Table of band gaps for crystals of three elements

Calculations with r2SCAN in Quantum ESPRESSO gave the band gaps shown here for 8 crystals of three elements. The calculations used structures previously relaxed with PBE+D3(BJ). Mean atomic masses are taken from the formulas, not from the calculations.

```
crystal,structure,band gap (eV),mean atomic mass (u)
LiHO,R3m,5.5,8
ZrIN,Pmmn,1.7,77
NbS2Cl2,C2/m,1.6,46
HfTiI8,C2,1.3,124
W2MoS6,Cm,1.0,73
ScB5P6,P-62m,0.0,24
NbReS4,P-6m2,0.0,68
TaWS4,P-3m1,0.0,82
```

Between mean atomic mass and band gap there is no evident correlation here.